### Calculated effective hole mass, effective electron mass and lattice parameter a of crystals of space group P3m1

For 9 crystals of space group P3m1, the table gives the effective hole mass, effective electron mass and lattice parameter a obtained from PBE+D3(BJ) calculations in GPAW 26.7.0. The column of mean atomic mass needs no calculation, since it follows from the formula.

```
crystal     hole mass (mₑ)  electron mass (mₑ)  a (Å)  mean atomic mass (u)
W4Se5S3              0.939               0.519   3.23                102.20
Ga3InTeSe3           0.137               0.080   3.92                 86.06
W3MoTe2Se6           0.966               0.531   3.33                114.71
AlGaTeSe             0.220               0.129   3.92                 75.82
LiInS2               0.846               0.184   3.98                 46.47
SiSnSe3S             0.547               0.352   3.61                 69.29
ZrSnSeS3             0.308               0.441   3.68                 64.18
ZrSn4Se2S8           0.582               0.583   3.69                 65.37
Al3Ga5Se8            0.307               0.488   3.76                 66.33
```

Taken over the whole table, a smaller lattice parameter a is mostly found together with a larger effective electron mass. With an effective electron mass of 0.583 mₑ, ZrSn4Se2S8 exceeds W4Se5S3 (0.519 mₑ) in this respect, yet the lattice parameter a of ZrSn4Se2S8, 3.69 Å, is larger than that of W4Se5S3, 3.23 Å.

Among these crystals, LiInS2 has the largest lattice parameter a, at 3.98 Å, while W4Se5S3 has the smallest, at 3.23 Å. Of the entries, 3 contain gallium, and their mean lattice parameter a is 3.87 Å, compared with 3.59 Å for the remaining crystals.